### Crystals of space group P-4m2 that contain tellurium: calculated lattice parameter a, density and band gap

I calculated the lattice parameter a, density and band gap of 7 crystals of space group P-4m2 that contain tellurium with AM05, using SIESTA, and collect the results in the table below.

| crystal | a (Å) | density (g/cm³) | band gap (eV) |
|---|---|---|---|
| Be2TeS | 3.7041 | 4.1 | 1.557 |
| ZnCdTe2 | 4.4864 | 5.6 | 0.897 |
| Cd2TeS | 4.3630 | 5.5 | 0.637 |
| Mg2TeS | 4.3303 | 3.1 | 1.917 |
| NaLiHgTe2 | 4.7826 | 5.4 | 0.464 |
| NaAgHgTe2 | 4.6598 | 6.6 | 0.000 |
| Zn2TeS | 4.0570 | 5.2 | 1.218 |

The calculated lattice parameter a is smallest for Be2TeS, with 3.7041 Å, and largest for NaLiHgTe2, with 4.7826 Å. On the whole, the band gap falls as the lattice parameter a rises: where the lattice parameter a is larger, the band gap is mostly smaller. The trend breaks down for ZnCdTe2 relative to Cd2TeS. Its lattice parameter a is larger, at 4.4864 Å against 4.3630 Å, but its band gap is larger, at 0.897 eV against 0.637 eV.